The table below lists c-axis product of resistivity and mean free path, lattice parameter a, basal-plane Drude plasma energy and maximum zone-centre phonon frequency without LO shift for 9 crystals of space group P4/nmm that contain silicon, all calculated with r2SCAN in the unnamed plane-wave code.

| crystal | c-axis product of resistivity and mean free path (×10⁻¹⁶ Ω m²) | a (Å) | basal-plane Drude plasma energy (eV) | max. phonon at Γ, no LO shift (cm⁻¹) |
|---|---|---|---|---|
| MoSiAs | 15.02 | 3.4553 | 4.3 | 447 |
| VSiGe | 15.88 | 3.1870 | 5.0 | 377 |
| WSiAs | 16.79 | 3.4752 | 4.7 | 444 |
| MgAlSi | 18.92 | 3.9893 | 7.8 | 367 |
| RuSiGe | 21.61 | 4.1154 | 3.1 | 453 |
| WSiGe | 41.40 | 3.2659 | 2.5 | 413 |
| NaCdSi | 46.87 | 4.2899 | 5.3 | 251 |
| MoSiGe | 53.27 | 3.2590 | 2.0 | 402 |
| NaSiSn | 211.84 | 4.8216 | 6.4 | 253 |

For NaCdSi the maximum zone-centre phonon frequency without LO shift is 251 cm⁻¹, the lowest in the set, whereas RuSiGe reaches 453 cm⁻¹, the highest. Crystals with a higher basal-plane Drude plasma energy mostly have a lower maximum zone-centre phonon frequency without LO shift, though not in every case. Not every crystal follows the trend. For MoSiAs the basal-plane Drude plasma energy is 4.3 eV, higher than the 2.0 eV of MoSiGe, and still its maximum zone-centre phonon frequency without LO shift (447 cm⁻¹) is higher than that of MoSiGe (402 cm⁻¹). MgAlSi and NaCdSi break the pattern as well. The basal-plane Drude plasma energy of MgAlSi is higher, at 7.8 eV compared with 5.3 eV, but its maximum zone-centre phonon frequency without LO shift (367 cm⁻¹) is higher than that of NaCdSi (251 cm⁻¹).